# Computed values of effective electron masses for crystals that contain germanium

The following table holds calculated effective electron masses for 14 crystals that contain germanium. The calculations used mBJ and were run in VASP. Before these calculations, the structures were relaxed with PBEsol. Unlike the other columns, the mean atomic mass is taken from the formula, not from the calculations.

| crystal | mean atomic mass (u) | electron mass (mₑ) |
|---|---|---|
| Hf2SiGeO8 (I-4) | 49 | 1.486 |
| GeO2 (I-42d) | 35 | 0.669 |
| Si2GeO6 (C2) | 25 | 0.652 |
| Si2GeO6 (C222) | 25 | 0.639 |
| Na2MgGeO4 (C2/m) | 26 | 0.509 |
| HfGeO4 (Cmmm) | 53 | 0.431 |
| Si3Ge3N8 (Pm) | 30 | 0.399 |
| Ge2N2O (Cmc2_1) | 38 | 0.389 |
| ZnGeN2 (R-3m) | 42 | 0.370 |
| Si2Ge3SnN8 (Pm) | 36 | 0.357 |
| Si2GeSnO8 (Immm) | 31 | 0.357 |
| GeSn3O8 (P2) | 46 | 0.273 |
| Ge3Sn3N8 (Pm) | 49 | 0.242 |
| MgGeN2 (P3m1) | 31 | 0.230 |

Between effective electron mass and mean atomic mass, the values in the table reveal no clear connection. Of the crystals in the table, Hf2SiGeO8 has the largest effective electron mass, 1.486 mₑ, and MgGeN2 the smallest effective electron mass, 0.230 mₑ.